Below are the volume per atom, elastic constant C12, elastic constant C33 and minimum optical phonon frequency of 10 crystals that contain arsenic. All values were calculated at the PET-OMat-S level with UPET.

```json
[
  {"crystal": "B3AsPN (P3m1)", "volume per atom (Å³)": 10.597, "C12 (GPa)": 143.97, "C33 (GPa)": 464.9, "min. optical phonon at Γ (cm⁻¹)": 163},
  {"crystal": "ZrMn6Al3As3 (P-6m2)", "volume per atom (Å³)": 14.227, "C12 (GPa)": 94.69, "C33 (GPa)": 279.7, "min. optical phonon at Γ (cm⁻¹)": 105},
  {"crystal": "Li2Cd2AsN (R3m)", "volume per atom (Å³)": 17.005, "C12 (GPa)": 89.25, "C33 (GPa)": 119.7, "min. optical phonon at Γ (cm⁻¹)": 70},
  {"crystal": "Co2Cu2SbAs (P4mm)", "volume per atom (Å³)": 14.439, "C12 (GPa)": 69.37, "C33 (GPa)": 227.6, "min. optical phonon at Γ (cm⁻¹)": 99},
  {"crystal": "AlInAs2 (P-4m2)", "volume per atom (Å³)": 26.371, "C12 (GPa)": 22.82, "C33 (GPa)": 83.5, "min. optical phonon at Γ (cm⁻¹)": 69},
  {"crystal": "MgAl4As4Se (R3m)", "volume per atom (Å³)": 24.177, "C12 (GPa)": 37.76, "C33 (GPa)": 122.5, "min. optical phonon at Γ (cm⁻¹)": 42},
  {"crystal": "Li2TaAsO6 (P4/m)", "volume per atom (Å³)": 10.505, "C12 (GPa)": 123.59, "C33 (GPa)": 433.0, "min. optical phonon at Γ (cm⁻¹)": -221},
  {"crystal": "AlGa2As2N (I-4m2)", "volume per atom (Å³)": 19.071, "C12 (GPa)": 32.37, "C33 (GPa)": 120.7, "min. optical phonon at Γ (cm⁻¹)": 77},
  {"crystal": "Al2AgAsSe2 (I-4m2)", "volume per atom (Å³)": 24.765, "C12 (GPa)": 24.32, "C33 (GPa)": 79.8, "min. optical phonon at Γ (cm⁻¹)": 45},
  {"crystal": "AlIn6As2N5 (R3m)", "volume per atom (Å³)": 18.380, "C12 (GPa)": 64.13, "C33 (GPa)": 163.9, "min. optical phonon at Γ (cm⁻¹)": 23}
]
```

On the whole, the elastic constant C12 runs against the volume per atom: where the volume per atom is larger, the elastic constant C12 is usually lower. This does not hold for B3AsPN and Li2TaAsO6. Although the volume per atom of B3AsPN is larger (10.597 Å³ compared with 10.505 Å³), its elastic constant C12 is higher (143.97 GPa compared with 123.59 GPa). Of the crystals listed, AlInAs2 has the largest volume per atom, at 26.371 Å³, while Li2TaAsO6 has the smallest, at 10.505 Å³.

In the table above, negative phonon frequencies denote imaginary frequencies. An imaginary frequency indicates that the structure is not stable in this form. Some of the crystals considered exist only on paper, and calculations of this type do not indicate which of them can be made.